**Summary: lattice parameter b, lattice parameter a and band gap of crystals of space group P2/m that contain sulfur**

Using VASP with r2SCAN+rVV10, I calculated the lattice parameter b, lattice parameter a and band gap of 10 crystals of space group P2/m that contain sulfur, and these are the values.

<table>
<tr><th>crystal</th><th>b (Å)</th><th>a (Å)</th><th>band gap (eV)</th></tr>
<tr><td>HfSnSe2S2</td><td>3.71</td><td>6.1133</td><td>0.0</td></tr>
<tr><td>ZrHfTe2S2</td><td>3.80</td><td>6.5476</td><td>0.0</td></tr>
<tr><td>TiSnSe2S2</td><td>3.60</td><td>6.0376</td><td>0.0</td></tr>
<tr><td>HfPdS4</td><td>3.59</td><td>5.7257</td><td>0.4</td></tr>
<tr><td>HfTiS4</td><td>3.52</td><td>5.7907</td><td>0.6</td></tr>
<tr><td>GeSnSe2S2</td><td>3.63</td><td>6.1125</td><td>0.6</td></tr>
<tr><td>TiPtS4</td><td>3.49</td><td>5.6813</td><td>0.7</td></tr>
<tr><td>HfPt2SnS8</td><td>3.60</td><td>6.1085</td><td>1.1</td></tr>
<tr><td>PtSnS4</td><td>3.61</td><td>5.5792</td><td>1.2</td></tr>
<tr><td>Al2Si2TeS</td><td>3.86</td><td>6.6194</td><td>1.3</td></tr>
</table>

The lattice parameter b and the lattice parameter a tend to go together: a larger lattice parameter b mostly comes with a larger lattice parameter a. One exception is PtSnS4: its lattice parameter b is larger than that of HfTiS4 (3.61 Å against 3.52 Å), yet its lattice parameter a is smaller (5.5792 Å against 5.7907 Å). The largest lattice parameter b I found is that of Al2Si2TeS (3.86 Å). The smallest lattice parameter b is that of TiPtS4 (3.49 Å). The 3 crystals that contain titanium have a mean lattice parameter b of 3.54 Å, the others one of 3.69 Å.